# Films with (110) faces and their electron affinity and band gap

For 15 films with (110) faces, we calculated the electron affinity and band gap with r2SCAN as implemented in VASP. The crystal structures had been relaxed beforehand with a different method, PBEsol.

```
crystal        crystal structure                     film  electron affinity (eV)  band gap (eV)
BaZnF4(110)               Cmc2_1                   12.1 Å                    1.09          5.285
NaBr(110)              rock salt                   12.5 Å                    1.78          4.480
CsTlICl(110)                P4mm                   17.1 Å                    1.93          3.113
Lu2Si2O7(110)               C2/m                   15.8 Å                    2.14          4.839
MgSiN2(110)                    –  10 Å, Mg at the surface                    2.40          3.141
SnC(110)             zinc blende          8.9 Å, H-capped                    2.60          2.068
ScInN2(110)                    –   9 Å, Sc at the surface                    3.43          0.427
NbGaO4(110)                 C2/m                   10.8 Å                    3.65          3.843
InP(110)             zinc blende                    8.3 Å                    3.85          1.605
InAs(110)                      –  11 Å, As at the surface                    4.09          1.000
GaAgSe2(110)               I-42d                    8.4 Å                    4.14          1.758
AlSb(110)            zinc blende                   13.1 Å                    4.22          0.856
SiO2(110)                 C222_1                   13.1 Å                    4.41          2.306
Sb2AsS2(110)                C2/m                   11.0 Å                    4.75          0.465
SnSeS(110)                I4_1md                    7.9 Å                    5.01          1.004
```

Crystals with a larger band gap tend to have a smaller electron affinity. SiO2(110) and ScInN2(110) run against this tendency. SiO2(110) has the larger band gap of the two (2.306 eV against 0.427 eV), yet its electron affinity is larger (4.41 eV against 3.43 eV). SnSeS(110) shows the largest electron affinity, 5.01 eV. At the other end, BaZnF4(110) has the smallest electron affinity, 1.09 eV.